# Properties of point defects in crystals that contain aluminium: change in volume per atom, density of states near the Fermi level, distance to the site's neighbours and substitution energy

Listed here are 8 point defects in crystals that contain aluminium with their change in volume per atom, density of states near the Fermi level, distance to the site's neighbours and substitution energy. The values were calculated with r2SCAN, using VASP 6.6.1.

| crystal | crystal structure | defect | change in volume (%) | DOS within 0.4 eV of the Fermi level (states/eV per atom) | mean distance to neighbours (Å) | substitution energy (eV) |
|---|---|---|---|---|---|---|
| AlCu | WC type | Co-doped, cell of 36 atoms | -0.779 | 0.2 | 2.635 | -0.554 |
| SrAl2GaAs | P3m1 | Si-doped, cell of 30 atoms | -0.574 | 0.2 | 2.503 | -0.177 |
| Al10WMo | P312 | Sn-doped, cell of 36 atoms | 1.595 | 0.2 | 2.847 | 1.536 |
| TiAl6Mo | C2/m | Zn-doped, cell of 24 atoms | -0.266 | 0.3 | 2.771 | 0.263 |
| Al | I4/mmm | V-doped, cell of 36 atoms | -0.775 | 0.4 | 2.766 | -0.610 |
| Sr3AlO | Pm-3m | N-doped, cell of 40 atoms | 0.668 | 0.7 | 2.558 | 4.182 |
| Nb4Al2CN | P-3m1 | Ta-doped, cell of 32 atoms | -0.091 | 0.3 | 2.154 | 0.013 |
| Al5Mo | P6_322 | Zn-doped, cell of 36 atoms | -0.189 | 0.2 | 2.764 | 0.353 |

The change in volume per atom ranges from -0.779 % for Co-doped AlCu to 1.595 % for Sn-doped Al10WMo. There is a general tendency for the substitution energy to be higher in crystals with a larger change in volume per atom.

Compared with N-doped Sr3AlO, Sn-doped Al10WMo has the larger change in volume per atom (1.595 % against 0.668 %) and yet the lower substitution energy (1.536 eV against 4.182 eV). A mean change in volume per atom of 0.380 % is found for the 3 crystals that contain molybdenum, and one of -0.310 % for the remainder. The energies given are for neutral defects, with atoms added or removed by exchange with the pure elements.